## Substitution energy, distance to the site's neighbours and change in volume per atom of point defects in crystals that contain nitrogen

The table lists the substitution energy, distance to the site's neighbours and change in volume per atom of 7 point defects in crystals that contain nitrogen, calculated with PET-MAD-S 1.6 in UPET 0.3.1.

```
crystal,crystal structure,defect,substitution energy (eV),mean distance to neighbours (Å),change in volume (%)
TaW2N3,P-6m2,"S-doped, cell of 24 atoms",1.450,2.3901,4.51
TiN,I4/mmm,"C-doped, +0.75% biaxial strain in the (001) plane, cell of 32 atoms",1.585,2.0925,0.24
YSc5N6,P2/m,"In-doped, cell of 24 atoms",4.611,2.3035,1.27
TiMoN2,P-3m1,"C-doped, cell of 36 atoms",1.520,2.1428,0.49
TaNb2CN2,P3m1,"W-doped, cell of 24 atoms",1.765,2.1801,-0.64
ZrTiTa2N4,Pmm2,"Hf-doped, −1% biaxial strain in the (001) plane, cell of 32 atoms",-0.070,2.2067,-0.19
Ga3AsPN,P3m1,"Ge-doped, cell of 24 atoms",1.931,2.3634,1.03
```

The substitution energy ranges from -0.070 eV for Hf-doped ZrTiTa2N4 to 4.611 eV for In-doped YSc5N6. No clear relation between the change in volume per atom and the substitution energy is seen in this table. Averaged over the 3 crystals that contain titanium, the substitution energy is 1.012 eV. For the other crystals the average is 2.439 eV.